Calculated substitution energy and distance to the site's neighbours of aluminium-doped crystals

The table lists the substitution energy and distance to the site's neighbours of 11 aluminium-doped crystals, as calculated with MACE-MPA-0 in MACE 0.3.16.

```
crystal    crystal structure                                                                defect  substitution energy (eV)  mean distance to neighbours (Å)
HfB2                  P6/mmm  Al-doped, +1.6% biaxial strain in the (0001) plane, cell of 24 atoms                      3.66                           1.9699
Si4GeSnN8                 Pm                                            Al-doped, cell of 28 atoms                      0.87                           1.8355
Mg2Si           antifluorite                                            Al-doped, cell of 48 atoms                      0.41                           2.6418
ZnCdTe2                 P3m1  Al-doped, +1.5% biaxial strain in the (0001) plane, cell of 36 atoms                      0.36                           2.6935
MgTiSnTe4                  –                                     Al-doped, sheet, cell of 28 atoms                      0.28                           2.8762
Zn2SiSnO6             P2_1/c                                            Al-doped, cell of 40 atoms                     −0.20                           1.9117
Mg3ZnO4                Pm-3m                                            Al-doped, cell of 32 atoms                     −1.61                           1.9676
Sn3N4                  Fd-3m                                            Al-doped, cell of 28 atoms                     −2.11                           1.9814
ScGaN2                  R-3m    Al-doped, +1% biaxial strain in the (0001) plane, cell of 28 atoms                     −2.15                           2.1257
Si3SnC4                P-43m                                            Al-doped, cell of 64 atoms                     −2.54                           2.0040
InN                 wurtzite                                            Al-doped, cell of 36 atoms                     −2.65                           1.9538
```

The values show no evident connection between the substitution energy and the distance to the site's neighbours. The highest substitution energy in the table is found for Al-doped HfB2 (3.66 eV), the lowest for Al-doped InN (−2.65 eV). The defects are taken as neutral, and their energies refer to atoms exchanged with the pure elements.